# Computed band gaps for crystals of four elements

The table lists the calculated band gaps of 7 crystals of four elements, obtained with revPBE in FLEUR MaX-R8.1. All crystal structures were relaxed beforehand with PBE. The column of mean atomic mass comes from the formula, not from the calculations.

```
crystal             mean atomic mass (u)  band gap (eV)
TaCoRhIr (Pmmm)                      134          0.000
TiTa2NbRu4 (Cmmm)                    113          0.000
Cu3TeS3Cl (R3m)                       56          0.748
SrCuBiS3 (Cmcm)                       76          1.525
Na6BrClO2 (P4/mmm)                    29          2.117
HfTiPb2O6 (Pmm2)                      74          2.437
Sr2ZrSnO6 (I4/m)                      48          3.884
```

Where the band gap is larger, the mean atomic mass is mostly lower. Compared with Cu3TeS3Cl, SrCuBiS3 has the larger band gap (1.525 eV against 0.748 eV), yet its mean atomic mass is higher, at 76 u against 56 u. For the 3 crystals that contain oxygen, the mean band gap is 2.813 eV, compared with 0.568 eV for the rest.